For 15 crystals of two elements, we calculated the volume per atom and density of states near the Fermi level using PBE as implemented in the unnamed code, and the results are collected here.

| crystal | volume per atom (Å³) | DOS within 0.2 eV of the Fermi level (states/eV per atom) |
|---|---|---|
| ScN (rock salt) | 11.476 | 0.020 |
| Rb2Bi3 (Fmmm) | 44.639 | 0.307 |
| TiSi (Pnma) | 14.923 | 0.311 |
| NaTl (Fd-3m) | 28.393 | 0.417 |
| MgIn (WC type) | 24.375 | 0.442 |
| Cu3Ir (R-3m) | 12.841 | 0.601 |
| HfNi2 (cubic Laves) | 13.877 | 0.613 |
| FeO (rock salt) | 9.999 | 0.670 |
| MnNi (CsCl type) | 12.411 | 0.771 |
| FeNi3 (Pmmn) | 11.104 | 0.891 |
| Zr2Cd (I4/mmm) | 22.415 | 0.930 |
| Ta3Cu5 (P-6m2) | 15.015 | 1.028 |
| NbW (R-3m) | 17.521 | 1.162 |
| NiPt (P4/mmm) | 13.418 | 1.439 |
| NbAu7 (Im-3m) | 18.025 | 1.446 |

We find no clear connection between the volume per atom and the density of states near the Fermi level in this set. The volume per atom is largest for Rb2Bi3 (44.639 Å³) and smallest for FeO (9.999 Å³).